Computed electron affinity and ionisation energy for a set of films that contain zirconium

I calculated the electron affinity and ionisation energy of 7 films that contain zirconium with HSE06@PBE, using GPAW 26.7.0, and the values are collected below. The calculations start from structures previously relaxed with r2SCAN.

```
crystal       crystal structure    film  electron affinity (eV)  ionisation energy (eV)
BaZrS3(100)                Pnma   3.5 Å                    3.46                     5.4
ZrSiO4(110)            I4_1/amd   7.0 Å                    2.83                     9.0
SrZrO3(100)                Pnma   8.7 Å                    1.74                     7.0
ZrSO(100)                P4/nmm   5.4 Å                    3.48                     6.2
ZrBN2Cl(100)              I-4m2   7.8 Å                    3.31                     7.2
ZrSeO(100)               P4/nmm   5.5 Å                    3.48                     5.3
ZrHfO4(010)                  Pc  10.5 Å                    2.49                     8.4
```

Broadly, the electron affinity falls as the ionisation energy rises across the table, though not in every case. Compared with SrZrO3(100), ZrSiO4(110) has a higher ionisation energy (9.0 eV against 7.0 eV) and still an electron affinity that is larger (2.83 eV against 1.74 eV).